**Density of states near the Fermi level, maximum shift of a host atom and outward shift of the neighbours of point defects in crystals that contain niobium**

Below are 7 point defects in crystals that contain niobium, each with its density of states near the Fermi level, maximum shift of a host atom and outward shift of the neighbours as calculated with r2SCAN in the unnamed plane-wave code.

```
crystal    crystal structure                                              defect  DOS within 0.4 eV of the Fermi level (states/eV per atom)  max. shift of a host atom (Å)  mean outward shift of neighbours (Å)
Zr2NbMoN4               Pmm2          Zr vacancy (site 2 of 2), cell of 31 atoms                                                        0.3                          0.111                                 0.062
ZrNb3B8               P6/mmm                 Zr-on-Nb antisite, cell of 24 atoms                                                        0.3                          0.018                                 0.016
Zr3NbC2N2               R-3m  Zr vacancy (next to 3 C and 3 N), cell of 31 atoms                                                        0.3                          0.144                                 0.086
Nb2CN                   Imm2                   N-on-C antisite, cell of 32 atoms                                                        0.4                          0.013                                 0.002
Nb3WSi8                 Immm          Si vacancy (site 1 of 3), cell of 35 atoms                                                        0.3                          0.110                                 0.039
HfTaNb2C4               P4mm                 Hf-on-Ta antisite, cell of 32 atoms                                                        0.3                          0.045                                 0.034
Nb3S4                 P6_3/m           S vacancy (6-fold site), cell of 27 atoms                                                        0.5                          0.066                                 0.014
```

Crystals with a larger outward shift of the neighbours mostly have a larger maximum shift of a host atom too. The Zr-on-Nb antisite in ZrNb3B8 and the S vacancy in Nb3S4 go against this. The Zr-on-Nb antisite in ZrNb3B8 has the larger outward shift of the neighbours, 0.016 Å to 0.014 Å, while its maximum shift of a host atom of 0.018 Å is smaller than the 0.066 Å of the S vacancy in Nb3S4. The maximum shift of a host atom ranges from 0.013 Å for the N-on-C antisite in Nb2CN up to 0.144 Å for the Zr vacancy in Zr3NbC2N2.